**On the electronic permittivity, lattice parameter c, density and birefringence of crystals with the wurtzite structure**

Collected below are the electronic permittivity, lattice parameter c, density and birefringence of 16 crystals with the wurtzite structure, obtained from PBEsol calculations carried out with Quantum ESPRESSO.

| crystal | electronic relative permittivity | c (Å) | density (g/cm³) | birefringence, extraordinary less ordinary index |
|---|---|---|---|---|
| LiCl | 2.534 | 6.1688 | 1.75 | 0.009 |
| MgS | 4.144 | 6.4206 | 2.08 | 0.029 |
| LiF | 1.896 | 4.8098 | 2.16 | 0.005 |
| AlP | 8.417 | 6.3367 | 2.36 | 0.065 |
| BeS | 5.401 | 5.6236 | 2.41 | 0.027 |
| MgO | 3.058 | 5.0249 | 2.82 | 0.031 |
| LiBr | 2.839 | 6.6163 | 2.95 | 0.012 |
| BeO | 3.131 | 4.3757 | 3.02 | 0.020 |
| SiC | 7.128 | 5.0480 | 3.22 | 0.071 |
| AlN | 4.532 | 4.9886 | 3.25 | 0.054 |
| MgSe | 4.769 | 6.7769 | 3.29 | 0.032 |
| LiI | 3.286 | 7.2649 | 3.50 | 0.014 |
| MgTe | 5.641 | 7.4137 | 3.78 | 0.027 |
| ZnS | 6.014 | 6.2019 | 4.22 | 0.026 |
| BeSe | 6.125 | 5.9582 | 4.34 | 0.032 |
| GeC | 7.990 | 5.2957 | 5.92 | 0.061 |

The table shows a general tendency for the birefringence to rise with the electronic permittivity, even if individual crystals depart from it. The tendency is not without exceptions. Thus ZnS has a higher electronic permittivity than MgO (6.014 against 3.058), yet its birefringence is lower: 0.026 compared with 0.031.